## Computed elastic constant C13, elastic constant C33 and shear modulus across crystals that contain selenium

Here you will find 10 crystals that contain selenium together with their elastic constant C13, elastic constant C33 and shear modulus. Every value comes from a PBE calculation run in VASP 6.6.1.

| crystal | C13 (GPa) | C33 (GPa) | shear modulus (GPa) |
|---|---|---|---|
| CdHg2Te2Se (P3m1) | 24.3 | 62.82 | 13 |
| MnSe (wurtzite) | 39.3 | 72.09 | 13 |
| Cd5Se4S (R3m) | 31.8 | 77.46 | 15 |
| Cd2SeS (P3m1) | 34.1 | 80.42 | 16 |
| BaCu2Se2 (I4/mmm) | 39.5 | 91.01 | 20 |
| ZnHgSeS (R3m) | 34.8 | 96.80 | 20 |
| Zn3CdSe4 (P3m1) | 32.3 | 102.24 | 22 |
| WSe3 (P6/mmm) | 17.9 | 148.16 | 29 |
| NaLiLa2Se4 (P4/mmm) | 17.8 | 150.11 | 27 |
| FeSe (NiAs type) | 46.0 | 152.35 | 36 |

Among the crystals in the table, FeSe has the highest elastic constant C33 at 152.35 GPa, and CdHg2Te2Se has the lowest at 62.82 GPa. Crystals with a higher shear modulus tend to have a higher elastic constant C33 as well, though not in every case. The trend does not hold for WSe3 and NaLiLa2Se4. WSe3 has a higher shear modulus than NaLiLa2Se4 (29 GPa and 27 GPa). Its elastic constant C33 of 148.16 GPa is still lower than the 150.11 GPa of NaLiLa2Se4. Of the crystals in the table, 4 contain cadmium. Their mean elastic constant C33 is 80.73 GPa, while the rest average 118.42 GPa.